Calculated with MS2 in GPAW 26.7.0, the band gaps of 14 crystals that contain magnesium are set out below. Each structure had first been relaxed with PBE. The mean atomic mass requires no calculation, being determined by the formula.

| crystal | structure | mean atomic mass (u) | band gap (eV) |
|---|---|---|---|
| SrMg2FeH8 | P-3m1 | 16.68 | 2.679 |
| KMgF3 | cubic perovskite | 24.08 | 7.471 |
| RbKMg2F6 | Fm-3m | 28.72 | 7.431 |
| MgGeO3 | R32 | 28.99 | 3.005 |
| Mg2ZnS3 | Immm | 35.03 | 1.780 |
| Mg6SiGe2 | Immm | 35.46 | 0.331 |
| Y2MgS4 | P-6m2 | 47.19 | 2.103 |
| Mg3Sn | Cu3Au type | 47.91 | 0.000 |
| MgHgO2 | P3m1 | 64.22 | 0.000 |
| Y2MgSe4 | P-6m2 | 74.00 | 1.878 |
| Mg2Zn2AgAu | P-6m2 | 80.70 | 0.000 |
| Mg2ZnCdAgAu | P-6m2 | 88.54 | 0.000 |
| MgIn3 | P4/mmm | 92.19 | 0.000 |
| Y2MgTe4 | P-6m2 | 101.79 | 1.306 |

Going down the group, the band gap decreases steadily: Y2MgS4 2.103 eV, Y2MgSe4 1.878 eV, Y2MgTe4 1.306 eV. There is a general tendency for a larger band gap to be accompanied by a lower mean atomic mass. Compare Y2MgTe4 with Mg3Sn: the band gap is 1.306 eV for Y2MgTe4 and 0.000 eV for Mg3Sn, so larger for Y2MgTe4, whereas the mean atomic mass of Y2MgTe4, 101.79 u, is higher than that of Mg3Sn, 47.91 u.